For 8 crystals of three elements we tabulate the shortest interatomic distances. These are computed results, obtained with PBEsol using the unnamed code. The column of mean atomic masses needs no calculation, since it comes straight from the formula.

| crystal | structure | shortest distance (Å) | mean atomic mass (u) |
|---|---|---|---|
| AlCr3B4 | Pmmm | 1.73 | 28.28 |
| CaCuO2 | Cmmm | 1.93 | 33.91 |
| Zr2BSe | P6_3/mmc | 2.41 | 68.06 |
| ZrTaC2 | R-3m | 2.23 | 74.05 |
| CoPt3O6 | Cmmm | 1.96 | 74.02 |
| Bi2TeO2 | I4/mmm | 2.33 | 115.51 |
| CaMnF6 | R-3 | 1.81 | 26.13 |
| SrAs2O6 | P-31m | 1.85 | 37.05 |

There is a tendency, rather than a strict rule, for a higher mean atomic mass to accompany a larger shortest interatomic distance. Compare ZrTaC2 with Zr2BSe. The mean atomic mass is 74.05 u for ZrTaC2 and 68.06 u for Zr2BSe, so ZrTaC2 has the higher mean atomic mass, but its shortest interatomic distance is smaller: 2.23 Å against 2.41 Å. The shortest interatomic distance ranges from 1.73 Å for AlCr3B4 up to 2.41 Å for Zr2BSe.